**Crystals that contain magnesium: calculated mean nearest-neighbour distance, band gap and effective hole mass**

Calculated values of the mean nearest-neighbour distance, band gap and effective hole mass are reported for 12 crystals that contain magnesium. VASP was used throughout, with r2SCAN as the method.

```
crystal                mean nearest-neighbour distance (Å)  band gap (eV)  hole mass (mₑ)
MgGe2SnN4 (Cm)                                        1.91           1.23            0.86
MgCdTe2 (P-4m2)                                       2.81           1.99            0.34
Ca2Mg4Se3S3 (P2/c)                                    2.67           2.91            0.52
MgCd2Se3 (Cmc2_1)                                     2.60           1.74            0.42
MgCd3S4 (Pm)                                          2.50           2.08            0.51
MgZnCd3Te4Se (C222)                                   2.70           1.44            0.27
MgCd2HgS4 (Cm)                                        2.50           1.52            0.50
MgSiSbAs (I2_12_12_1)                                 2.50           1.01            0.21
LiMgSb (P6_3mc)                                       2.84           1.51            0.31
MgZnSe2 (R3m)                                         2.48           2.24            0.38
Mg4Ga2Ag2Se3S5 (P1)                                   2.38           2.37            1.26
Mg3Zn3SeO5 (R32)                                      2.00           1.41            1.26
```

Crystals with a larger effective hole mass tend to have a smaller mean nearest-neighbour distance. A deviation is observed for Ca2Mg4Se3S3 compared with MgZnSe2. Its effective hole mass is larger (0.52 mₑ against 0.38 mₑ), but its mean nearest-neighbour distance (2.67 Å) is larger than that of MgZnSe2 (2.48 Å). The largest mean nearest-neighbour distance in the table is found for LiMgSb (2.84 Å), and the smallest for MgGe2SnN4 (1.91 Å).